Crystals of two elements: band gaps

The band gaps of 16 crystals of two elements were obtained from r2SCAN+rVV10 calculations run in the unnamed plane-wave code, and the results are tabulated here. The mean atomic mass was obtained from the formula of each crystal, not from the calculations.

| crystal | structure | mean atomic mass (u) | band gap (eV) |
|---|---|---|---|
| WSe2 | P-6m2 | 113.93 | 1.21 |
| RbBr | zinc blende | 82.69 | 4.53 |
| SnBr4 | P2_1/c | 87.67 | 2.90 |
| LiH | CsCl type | 3.97 | 1.08 |
| KI | zinc blende | 83.00 | 4.37 |
| NiTe2 | P-3m1 | 104.63 | 0.00 |
| FeGe2 | I4/mcm | 67.03 | 0.00 |
| HgBr | I4/mmm | 140.25 | 2.18 |
| TiAl3 | Pmm2 | 32.20 | 0.00 |
| AlIr | CsCl type | 109.60 | 0.00 |
| Ga2O3 | Cmcm | 37.49 | 2.35 |
| ScRu | CsCl type | 73.01 | 0.00 |
| PbI2 | P6_3mc | 153.67 | 2.60 |
| Fe11Si5 | Pm-3m | 47.17 | 0.00 |
| Li2O | Pn-3m | 9.96 | 3.26 |
| MnS | F-43m | 43.50 | 0.63 |

A mean band gap of 3.20 eV was found for the 3 crystals that contain bromine, compared with 1.19 eV for the remaining ones. No clear relation between the mean atomic mass and the band gap was seen in this table.